Here we compare 10 chlorine-doped crystals in terms of their substitution energy, change in volume per atom and distance to the site's neighbours. The values were computed with PET-OMAD-S, using UPET.

```
crystal,crystal structure,defect,substitution energy (eV),change in volume (%),mean distance to neighbours (Å)
NiTeSe,P3m1,"Cl-doped, cell of 27 atoms",-0.22,-0.7,2.38
LaMo6S8,R-3,"Cl-doped, cell of 30 atoms",0.54,1.2,2.55
ZnCdSeS,P3m1,"Cl-doped, cell of 36 atoms",-0.27,-0.2,2.65
Zn2TeSe,P-4m2,"Cl-doped, cell of 32 atoms",0.34,0.8,2.66
ZrHfAl4C5,R3m,"Cl-doped, cell of 33 atoms",-0.83,3.0,2.68
Mg2Zn3Te5,R3m,"Cl-doped, cell of 40 atoms",-0.71,-0.6,2.76
Cd2SeS,P4/mmm,"Cl-doped, cell of 32 atoms",-0.82,0.8,2.90
Cd3HgTe3Se,R3m,"Cl-doped, cell of 32 atoms",-0.32,1.4,3.00
In2PTe,R-3m,"Cl-doped, cell of 28 atoms",-1.21,2.2,3.02
Sn3TeSe2,P-3m1,"Cl-doped, cell of 24 atoms",-0.51,-0.4,3.12
```

On the whole, the distance to the site's neighbours is smaller in crystals whose substitution energy is higher, although not in every case. A counterexample is provided by Cl-doped Cd3HgTe3Se and Cl-doped ZrHfAl4C5. With a substitution energy of -0.32 eV, Cl-doped Cd3HgTe3Se lies above Cl-doped ZrHfAl4C5 at -0.83 eV, but its distance to the site's neighbours, at 3.00 Å, is larger than the 2.68 Å found for Cl-doped ZrHfAl4C5. The substitution energy is highest for Cl-doped LaMo6S8 (0.54 eV) and lowest for Cl-doped In2PTe (-1.21 eV).